### Calculated minimum direct gap, density and mean nearest-neighbour distance of crystals that contain fluorine

Each of the 11 crystals that contain fluorine in the table has its minimum direct gap, density and mean nearest-neighbour distance from a calculation with LDA, run in CP2K 2026.2.

| crystal | structure | minimum direct gap (eV) | density (g/cm³) | mean nearest-neighbour distance (Å) |
|---|---|---|---|---|
| CuAsF4 | R-3m | 0.80 | 5.157 | 2.0589 |
| AgHF2 | R-3m | 0.99 | 4.598 | 1.4552 |
| BiOF | P4/nmm | 2.96 | 9.555 | 2.4124 |
| ZnCd2F6 | Immm | 3.07 | 6.330 | 2.1860 |
| ZnF2 | rutile | 3.31 | 5.118 | 1.9934 |
| Rb2HgF4 | I4/mmm | 3.32 | 5.462 | 2.3421 |
| Na3SeO4F | I4/mcm | 3.62 | 3.509 | 1.9760 |
| Mg3NF3 | Pm-3m | 3.76 | 3.239 | 2.0971 |
| KSbF6 | Fm-3m | 4.99 | 2.598 | 1.9899 |
| CaF2 | rutile | 6.67 | 2.836 | 2.2168 |
| MgF2 | rutile | 6.73 | 3.219 | 1.9653 |

Of all entries, MgF2 shows the largest minimum direct gap and CuAsF4 the smallest minimum direct gap. Crystals with a larger minimum direct gap mostly have a lower density. Rb2HgF4 and AgHF2 go against the tendency. With 3.32 eV against 0.99 eV, the minimum direct gap of Rb2HgF4 is larger, while its density, 5.462 g/cm³, is higher than that of AgHF2, 4.598 g/cm³.